## Young's modulus, maximum zone-centre phonon frequency without LO shift, Debye temperature and minimum optical phonon frequency in crystals of space group C2/m that contain nickel

I calculated the Young's modulus, maximum zone-centre phonon frequency without LO shift, Debye temperature and minimum optical phonon frequency of 13 crystals of space group C2/m that contain nickel with PET-OMat-S in UPET, and the table below lists the results.

| crystal | Young's modulus (GPa) | max. phonon at Γ, no LO shift (cm⁻¹) | elastic Debye temperature (K) | min. optical phonon at Γ (cm⁻¹) |
|---|---|---|---|---|
| Li3Co2NiO6 | 161 | 554.21 | 589 | 165.6 |
| NiCu4 | 157 | 254.21 | 378 | 139.8 |
| V2NiSnO8 | 118 | 948.44 | 464 | 136.2 |
| CoNi2B3 | 304 | 754.31 | 667 | 135.9 |
| FeNi6 | 235 | 285.35 | 483 | 133.8 |
| Nb2NiSnO8 | 109 | 900.10 | 413 | 125.3 |
| CoNi2 | 247 | 287.58 | 490 | 116.1 |
| Ni5Pd2 | 188 | 246.95 | 388 | 112.8 |
| Ta2NiSnO8 | 108 | 908.14 | 352 | 97.8 |
| AlCo2Ni | 171 | 342.83 | 436 | 95.9 |
| NiIr7 | 454 | 207.10 | 405 | 86.5 |
| Ni2PbAs2H2O10 | 92 | 3422.35 | 377 | 69.9 |
| In2NiCu | 96 | 228.06 | 269 | 33.8 |

As a rule, a higher Debye temperature goes with a higher Young's modulus in this table. Compare Li3Co2NiO6 with NiIr7: the first has the higher Debye temperature (589 K against 405 K) and still the lower Young's modulus (161 GPa against 454 GPa). Of all entries, NiIr7 comes out with the highest Young's modulus (454 GPa), while Ni2PbAs2H2O10 has the lowest (92 GPa). I note that Nb2NiSnO8 and NiIr7 share nearly the same Debye temperature (413 K, 405 K) but differ clearly in Young's modulus (109 GPa, 454 GPa). Averaged over the 5 crystals that contain oxygen, the Young's modulus is 118 GPa. For the rest it is 232 GPa.